A table of band gaps for crystals that contain selenium

Using VASP with HSE12, the band gaps were calculated for 10 crystals that contain selenium. The table below shows what came out. These calculations did not relax the structures themselves. The structures had already been relaxed with r2SCAN. The column with the mean atomic mass is different from the others, because it depends only on the formula and not on any calculation.

```
crystal        structure  band gap (eV)  mean atomic mass (u)
Cu2HgSnSe3S           Cm            0.7                  89.4
Cu2HgSnSeS3           Cm            1.0                  77.7
Al4Cu4TeSe3S4         P1            2.8                  53.4
RhPSe              P2_13            2.1                  71.0
HgSe           rock salt            0.0                 139.8
MgAu2SiSe3S           Cm            1.4                  89.4
Ga2TeSeS              Cc            3.1                  75.6
AlGa3Te2Se2S2         P1            3.0                  71.3
Al3GaTe2Se2S2         P1            3.0                  62.8
Ag3PSe4           Pmn2_1            1.8                  83.8
```

The crystal with the largest band gap is Ga2TeSeS (3.1 eV), and the one with the smallest band gap is HgSe (0.0 eV). As a rule, crystals with a higher mean atomic mass have a smaller band gap, though the rule does not hold in every case. Ga2TeSeS does not follow this pattern. Its mean atomic mass of 75.6 u is higher than the 53.4 u of Al4Cu4TeSe3S4, yet its band gap, 3.1 eV, is larger than that of Al4Cu4TeSe3S4 (2.8 eV). If we pick out the 3 crystals that contain mercury, their mean band gap comes to 0.6 eV. The others have a mean band gap of 2.5 eV. One point to remember is that some of these crystals exist only on paper. Calculations of this kind do not show whether they can all be made.